Each of the 12 point defects in crystals that contain arsenic in this table comes with its change in volume per atom and distance to the site's neighbours, as calculated with r2SCAN in GPAW 26.7.0.

<table>
<tr><th>crystal</th><th>crystal structure</th><th>defect</th><th>change in volume (%)</th><th>mean distance to neighbours (Å)</th></tr>
<tr><td>AlIn2AsP2</td><td>P3m1</td><td>Te-doped, cell of 24 atoms</td><td>2.61</td><td>2.834</td></tr>
<tr><td>B4AsN3</td><td>Pmm2</td><td>25% Ge</td><td>49.06</td><td>2.302</td></tr>
<tr><td>AlIn2SbAs2</td><td>P3m1</td><td>25% Cd</td><td>-0.90</td><td>2.673</td></tr>
<tr><td>GaB2As3</td><td>Imm2</td><td>25% C</td><td>-0.49</td><td>2.102</td></tr>
<tr><td>AlAs</td><td>zinc blende</td><td>25% Sn</td><td>7.33</td><td>2.676</td></tr>
<tr><td>PtAs2</td><td>Pa-3</td><td>Pd-doped, cell of 24 atoms</td><td>0.11</td><td>2.512</td></tr>
<tr><td>AlInAsP</td><td>R3m</td><td>Ge-doped, cell of 28 atoms</td><td>0.93</td><td>2.531</td></tr>
<tr><td>Al3Ga2As5</td><td>R3m</td><td>Si-doped, cell of 30 atoms</td><td>0.23</td><td>2.414</td></tr>
<tr><td>CdSnAs2</td><td>I-42d</td><td>25% Al</td><td>-1.01</td><td>2.482</td></tr>
<tr><td>Nb2AsP</td><td>Pc</td><td>W-doped, cell of 32 atoms</td><td>-0.69</td><td>2.555</td></tr>
<tr><td>InAs</td><td>zinc blende</td><td>25% Mn</td><td>-4.65</td><td>2.496</td></tr>
<tr><td>Al3AsPN</td><td>P3m1</td><td>25% Ge</td><td>-0.37</td><td>2.399</td></tr>
</table>

In this table, change in volume per atom and distance to the site's neighbours show no clear connection. Split the table in two. The 4 crystals that contain indium average 2.634 Å in distance to the site's neighbours, the others 2.430 Å. Of all the crystals here, Te-doped AlIn2AsP2 has the largest distance to the site's neighbours (2.834 Å) and GaB2As3 with 25% C the smallest (2.102 Å).